Below are the density and volume per atom of 10 crystals of two elements. All values were calculated with PBE in VASP.

```
crystal,structure,density (g/cm³),volume per atom (Å³)
Ca2I,cubic Laves,2.7,42.5
BaS4,P4/mmm,2.7,32.5
CdSe,Pmma,5.1,31.4
Cd3Cl2,R-3c,4.5,30.1
KLi4,P6/mmm,0.8,28.9
Cd2S,P4/mmm,5.0,28.2
Pt2Ir,F-43m,17.8,18.1
WGe,P2_13,13.6,15.7
Nb3C2,P-6m2,7.6,13.3
AlNi5,P-3m1,7.8,11.4
```

Of all entries, the volume per atom was largest for Ca2I (42.5 Å³) and smallest for AlNi5 (11.4 Å³). A larger volume per atom tended to go with a lower density. This did not hold for CdSe and KLi4. CdSe had a larger volume per atom (31.4 Å³, against 28.9 Å³ for KLi4), and yet its density was higher: 5.1 g/cm³ against 0.8 g/cm³. Its atoms being heavier on average (95.7 u against 13.4 u), CdSe ended up denser than KLi4 despite taking more volume per atom.